**Indium-doped crystals that contain tin: substitution energy and density of states near the Fermi level**

Listed here are 12 indium-doped crystals that contain tin together with their substitution energy and density of states near the Fermi level, each obtained from an r2SCAN calculation in VASP 6.6.1.

```
crystal     crystal structure                             defect  substitution energy (eV)  DOS within 0.4 eV of the Fermi level (states/eV per atom)
TaSn3Se8                    –  In-doped, sheet, cell of 24 atoms                      -0.5                                                        0.2
Cu5Au3Sn8                P2/m         In-doped, cell of 32 atoms                      -0.3                                                        0.3
Ag4SnBi                 F-43m         In-doped, cell of 24 atoms                      -0.2                                                        0.3
LiAg2Sn               Heusler         In-doped, cell of 32 atoms                      -0.1                                                        0.2
RhSn2                  I4/mcm         In-doped, cell of 24 atoms                      -0.1                                                        0.4
Cu2AgSn                 P-6m2         In-doped, cell of 32 atoms                      -0.1                                                        0.4
Hf2SnC               P6_3/mmc         In-doped, cell of 32 atoms                      -0.1                                                        0.3
NaLiSn4As4               P2/m         In-doped, cell of 30 atoms                       0.0                                                        0.2
Cs4Au7Sn2                R-3m         In-doped, cell of 26 atoms                       0.0                                                        0.2
ScAgSn                  P-62m         In-doped, cell of 27 atoms                       0.2                                                        0.3
Si3Sn                    R-3m         In-doped, cell of 32 atoms                       0.3                                                        0.1
Nb3Sn                   Pm-3n         In-doped, cell of 32 atoms                       0.8                                                        1.1
```

The density of states near the Fermi level does not follow the substitution energy in any clear way here. The substitution energy is highest for In-doped Nb3Sn and lowest for In-doped TaSn3Se8, with values of 0.8 eV and -0.5 eV. The defects are neutral, and their energies are given for atoms exchanged with the pure elements.